Band gaps computed for a set of crystals of space group P-3m1

The table lists 12 crystals of space group P-3m1 with their band gaps. We calculated these values with LDA, using GPAW 26.7.0 with local orbitals. We used structures relaxed previously with r2SCAN+D3(BJ). The mean atomic mass column requires no calculation. The formula alone determines it.

```
crystal,mean atomic mass (u),band gap (eV)
MgH2O2,11.66,4.46
BeS,20.54,4.91
BeSe,43.99,4.02
ZrHfS4,66.33,0.72
TaMoS4,67.52,0.00
NbSeS,67.98,0.00
BeTe,68.31,2.48
MoSeS,68.99,0.57
Pt2SeS3,94.22,0.24
ReSeS,99.08,0.00
ZrHf4Se10,106.33,0.21
HfTaSe4,112.55,0.00
```

A higher mean atomic mass usually goes with a smaller band gap in this set. An exception appears for Pt2SeS3 and TaMoS4. Their mean atomic masses are 94.22 u and 67.52 u, so the mean atomic mass of Pt2SeS3 is higher. Their band gaps are 0.24 eV and 0.00 eV, so the band gap of Pt2SeS3 is larger. Along the series BeS 4.91 eV, BeSe 4.02 eV, BeTe 2.48 eV, one element moves down its group. The band gap falls at each step. For the 3 crystals that contain beryllium, the band gap averages 3.80 eV. For the others, it averages 0.69 eV.